### Calculated change in volume per atom, distance to the site's neighbours and substitution energy of gold-doped crystals

This table holds 8 gold-doped crystals. Its columns give the change in volume per atom, distance to the site's neighbours and substitution energy. All values came from PET-OMat-S+D3(BJ) calculations in UPET 0.3.1.

| crystal | crystal structure | defect | change in volume (%) | mean distance to neighbours (Å) | substitution energy (eV) |
|---|---|---|---|---|---|
| PtI2 | P-1 | Au-doped, cell of 36 atoms | 0.426 | 2.76 | 0.259 |
| Zn2Sn2SbAs3 | C2 | Au-doped, cell of 32 atoms | 0.536 | 2.55 | 0.807 |
| Rb2MnS2 | Ibam | Au-doped, cell of 30 atoms | 2.270 | 2.75 | 0.886 |
| CdHgSeS | R3m | Au-doped, cell of 28 atoms | −0.831 | 2.54 | 1.930 |
| ScZnInO4 | R3m | Au-doped, cell of 28 atoms | 2.014 | 2.25 | 4.320 |
| Zn2GeSnO6 | R3 | Au-doped, cell of 40 atoms | 2.303 | 2.15 | 4.861 |
| MgCl2 | CdI2 type | Au-doped, cell of 27 atoms | 2.405 | 2.63 | 5.740 |
| SiC | zinc blende | Au-doped, cell of 54 atoms | 1.440 | 2.09 | 6.359 |

We saw a tendency in the table. Where the distance to the site's neighbours was larger, the substitution energy was mostly lower. Compare Au-doped MgCl2 with Au-doped CdHgSeS. The distance to the site's neighbours of Au-doped MgCl2 was 2.63 Å, that of Au-doped CdHgSeS was 2.54 Å. The substitution energy came to 5.740 eV and 1.930 eV. So the substitution energy of Au-doped MgCl2 was higher, against the tendency. The highest substitution energy belonged to Au-doped SiC. It came to 6.359 eV. The lowest belonged to Au-doped PtI2, at 0.259 eV.

The defects were neutral. Their energies were taken for atoms exchanged with the pure elements.